Values: heat capacity at 300 K, shear modulus, longitudinal speed of sound and Debye temperature of 18 crystals that contain silver, obtained from PBEsol calculations run in Quantum ESPRESSO 7.5.

| crystal | structure | isobaric heat capacity at 300 K (J/(K·mol of atoms)) | shear modulus (GPa) | longitudinal speed of sound (km/s) | elastic Debye temperature (K) |
|---|---|---|---|---|---|
| AgMo3 | Cu3Au type | 24.33 | 98 | 5.9 | 405.7 |
| Al3Ag | P-6m2 | 24.40 | 35 | 5.4 | 357.5 |
| Al3Ag | Cu3Au type | 24.82 | 23 | 5.1 | 289.8 |
| Al2CuAg | P2/m | 24.36 | 36 | 5.0 | 324.8 |
| AlAg | R-3m | 24.59 | 40 | 4.8 | 318.3 |
| LiAg2Si | Heusler | 23.93 | 39 | 4.5 | 319.1 |
| Sc3Ag2Ir | P-3m1 | 24.83 | 38 | 4.5 | 272.8 |
| AgPd | P4/mmm | 24.97 | 52 | 4.5 | 284.9 |
| YAlAg2 | Heusler | 25.07 | 21 | 4.1 | 214.2 |
| SrAg2Ge2 | I4/mmm | 25.09 | 37 | 4.1 | 273.4 |
| BaAgSF | P4/nmm | 24.52 | 28 | 4.0 | 262.7 |
| Y2AgAu | Heusler | 25.51 | 33 | 3.8 | 226.5 |
| NaAg2 | cubic Laves | 25.13 | 28 | 3.8 | 252.6 |
| Ag3Au | Cu3Au type | 25.35 | 36 | 3.8 | 219.8 |
| AlAgTe2 | I-42d | 23.65 | 17 | 3.7 | 193.5 |
| NaAg3Cl4 | Pm-3m | 25.76 | 11 | 3.6 | 181.7 |
| AgCl | rock salt | 25.66 | 8 | 3.4 | 143.0 |
| LiAg3Br4 | Pm-3m | 26.15 | 12 | 3.2 | 167.4 |

The heat capacity at 300 K mostly falls as the Debye temperature rises: a higher Debye temperature tends to come with a lower heat capacity at 300 K. The trend fails for AgPd against AlAgTe2. With the higher Debye temperature (284.9 K against 193.5 K), AgPd has the higher heat capacity at 300 K (24.97 J/(K·mol of atoms) against 23.65 J/(K·mol of atoms)).

The highest heat capacity at 300 K belongs to LiAg3Br4 (26.15 J/(K·mol of atoms)), the lowest to AlAgTe2 (23.65 J/(K·mol of atoms)). For the 6 crystals that contain aluminium, the heat capacity at 300 K averages 24.48 J/(K·mol of atoms). For the others it averages 25.10 J/(K·mol of atoms).